## Calculated values of Poisson's ratio, transverse speed of sound and elastic constant C13 across crystals that contain copper

This table summarises the Poisson's ratio, transverse speed of sound and elastic constant C13 of 9 crystals that contain copper. Each value comes from a MACE-MPA-0 calculation run in MACE.

```
crystal	Poisson's ratio	transverse speed of sound (km/s)	C13 (GPa)
GaCuSiSnO6 (R3)	0.3280	3.34	87.4
CuRu3 (P-6m2)	0.2920	3.31	156.5
Al4CuPt (P4/mmm)	0.3297	2.62	79.8
CoCu (WC type)	0.3374	2.58	74.3
Zn4CuO5 (R3m)	0.3792	2.46	85.8
AlCuPt (P3m1)	0.3523	2.10	113.2
BaCuRuAs2 (I-4m2)	0.3076	1.95	49.7
AlCd2CuSe4 (I-4)	0.3449	1.84	42.8
MgCuSeS (P3m1)	0.4080	1.70	40.3
```

There is a broad tendency for a higher elastic constant C13 to go with a higher transverse speed of sound. The tendency does not hold for AlCuPt and Al4CuPt. The elastic constant C13 is 113.2 GPa for AlCuPt and 79.8 GPa for Al4CuPt, while the transverse speed of sound is 2.10 km/s and 2.62 km/s respectively, so the transverse speed of sound of AlCuPt is lower. The elastic constant C13 ranges from 40.3 GPa for MgCuSeS to 156.5 GPa for CuRu3.